## Table of maximum atomic spin moment and density of states near the Fermi level: point defects in crystals that contain platinum

Listed below are maximum atomic spin moment and density of states near the Fermi level of 7 point defects in crystals that contain platinum. All values were calculated with r2SCAN using VASP 6.6.1. All calculations use structures relaxed with PBE.

| crystal | crystal structure | defect | max. spin moment of an atom (μB) | DOS within 0.4 eV of the Fermi level (states/eV per atom) |
|---|---|---|---|---|
| Cu3Pt2Ir | P3m1 | 12.5% Ga | 0.572 | 0.640 |
| Ni3Pt | Cu3Au type | Ni vacancy, cell of 31 atoms | 0.991 | 1.149 |
| Fe6NiPt | Fm-3m | Pt vacancy, cell of 31 atoms | 2.989 | 0.902 |
| Fe6PdPt | P4/mmm | Pb-doped, cell of 32 atoms | 3.023 | 0.877 |
| BaPtSb | P-6m2 | Fe-doped, cell of 24 atoms | 3.091 | 0.478 |
| FePt | P4/mmm | 25% Au, +1.6% biaxial strain in the (001) plane | 3.257 | 0.612 |
| MnPtSb | half-Heusler | Mn vacancy, cell of 23 atoms | 4.100 | 0.401 |

- Maximum atomic spin moment and density of states near the Fermi level tend to move in opposite directions in this table.
- The Pt vacancy in Fe6NiPt and Cu3Pt2Ir with 12.5% Ga go against this tendency. The maximum atomic spin moment of the Pt vacancy in Fe6NiPt is 2.989 μB and that of Cu3Pt2Ir with 12.5% Ga is 0.572 μB, but the density of states near the Fermi level of the Pt vacancy in Fe6NiPt, 0.902 states/eV per atom, is higher than that of Cu3Pt2Ir with 12.5% Ga, 0.640 states/eV per atom.
- Of all entries, the Ni vacancy in Ni3Pt has the highest density of states near the Fermi level (1.149 states/eV per atom) and the Mn vacancy in MnPtSb the lowest (0.401 states/eV per atom).